**Debye temperature, formation energy and elastic constant C33 of crystals that contain carbon**

The Debye temperature, formation energy and elastic constant C33 in this table were calculated for 11 crystals that contain carbon with PET-MAD-S 1.6. The calculations were run in UPET.

| crystal | elastic Debye temperature (K) | formation energy (eV/atom) | C33 (GPa) |
|---|---|---|---|
| TiMoCN (R3m) | 660.21 | -0.8891 | 440.75 |
| Zr3Mo3C2N4 (P-3m1) | 602.95 | -0.5466 | 563.40 |
| GeSn2C (P-4m2) | 291.61 | 0.5922 | 122.90 |
| WMoC (R3m) | 411.69 | -0.0743 | 448.38 |
| HfMoC2 (P4/mmm) | 514.71 | -0.4941 | 561.38 |
| VMoC2 (R3m) | 416.41 | 0.1725 | 301.52 |
| HfNbC2 (P-6m2) | 510.01 | -0.7887 | 324.03 |
| ZrTiC2 (I4_1/amd) | 767.90 | -0.9749 | 471.15 |
| NbSi3C4 (P3m1) | 818.80 | -0.1482 | 462.81 |
| VMoC2 (R-3m) | 693.84 | -0.2397 | 418.97 |
| VTlC2 (R3m) | 287.79 | 0.8892 | 204.42 |

Where the formation energy is higher, the Debye temperature is mostly lower. For NbSi3C4 (formation energy -0.1482 eV/atom, Debye temperature 818.80 K) and HfNbC2 (formation energy -0.7887 eV/atom, Debye temperature 510.01 K), the tendency fails: the higher formation energy belongs to NbSi3C4, yet its Debye temperature is higher. At 0.8892 eV/atom, the formation energy of VTlC2 is the highest listed here. The lowest value, -0.9749 eV/atom, is that of ZrTiC2.